I calculated the volume per atom and density of 15 crystals that contain lithium with r2SCAN, using the unnamed plane-wave code, and the values are collected in the table below.

```
crystal       structure  volume per atom (Å³)  density (g/cm³)
Li2Al              Cmcm                 16.54            1.367
LiC6             P6/mmm                  8.42            2.227
Li6WSnS8          P-42m                 27.37            2.278
Li13Ge5           P-3m1                 14.86            2.815
LiY6Sc            P-6m2                 30.67            3.961
Li2TiNb          P4/mmm                 15.39            4.173
Ca2LiPt             R3m                 27.62            4.241
LiLaGe           P6_3mc                 23.61            5.122
Li2AgGe            R-3m                 15.20            5.308
LiAg           I4_1/amd                 16.05            5.941
Li8Ag4BiSb3       P-43m                 18.45            5.969
Li2PbO2      P2_12_12_1                 13.44            6.254
LiLaGa3In3        P-4m2                 22.14            6.559
LiCdPd6          P4/mmm                 15.08           10.430
LiAu8            I4/mmm                 17.03           17.145
```

Of all the crystals here, LiY6Sc has the largest volume per atom, 30.67 Å³, and LiC6 the smallest volume per atom, 8.42 Å³. Density and volume per atom don't seem to be connected here in any obvious way. To get the density, I divide the mean atomic mass by the volume per atom. Taking mass in u and volume in Å³, the factor 1.6605 converts the result to g/cm³.